## Band gap and mean nearest-neighbour distance of single layers

For 10 single layers, the table gives the band gap and mean nearest-neighbour distance as calculated with PBE+D3(BJ) using Quantum ESPRESSO.

```
crystal    band gap (eV)  mean nearest-neighbour distance (Å)
SnBiSbTe4           0.68                                 3.07
SnBiSbSe4           0.53                                 2.88
SnBiSbS4            0.69                                 2.77
Al2GeI2             0.00                                 2.74
CuI                 2.05                                 2.59
Cd2PCl              0.00                                 2.55
BAs                 0.75                                 1.95
BeSiCS              0.42                                 1.89
BN                  4.59                                 1.45
C                   0.00                                 1.42
```

Sorting the table by mean nearest-neighbour distance leaves the band gap without a clear pattern.